Crystals of space group C2 that contain selenium: density and volume per atom

Below are 10 crystals of space group C2 that contain selenium. Their density and volume per atom were calculated with PBE+D3(BJ). The program was VASP. The mean atomic mass was not calculated. It is taken from the formula.

```
crystal    density (g/cm³)  mean atomic mass (u)  volume per atom (Å³)
TeSeO6                 4.8                 37.82                  13.1
TaAgP2Se6              5.9                 82.46                  23.2
SeS2                   3.3                 47.70                  23.7
CuSbP2Se6              5.0                 72.11                  23.8
GeSnSe4                5.9                 84.54                  23.8
SeS5                   2.8                 39.88                  23.9
AuSbP2Se6              5.7                 85.45                  24.8
AgSbP2Se6              5.1                 76.54                  25.0
TeSe5                  5.6                 87.08                  25.6
TeSe                   6.1                103.29                  28.1
```

TeSe has the largest volume per atom, with 28.1 Å³. TeSeO6 has the smallest, with 13.1 Å³. As a rule, a larger volume per atom goes with a higher mean atomic mass in this table. Not every pair follows the trend. For SeS5, the volume per atom is 23.9 Å³ and the mean atomic mass is 39.88 u. For TaAgP2Se6, they are 23.2 Å³ and 82.46 u. So SeS5 has the larger volume per atom but the lower mean atomic mass. The volume per atom has no steady trend in the series CuSbP2Se6 23.8 Å³, AgSbP2Se6 25.0 Å³, AuSbP2Se6 24.8 Å³. Here one element is replaced by heavier members of its group.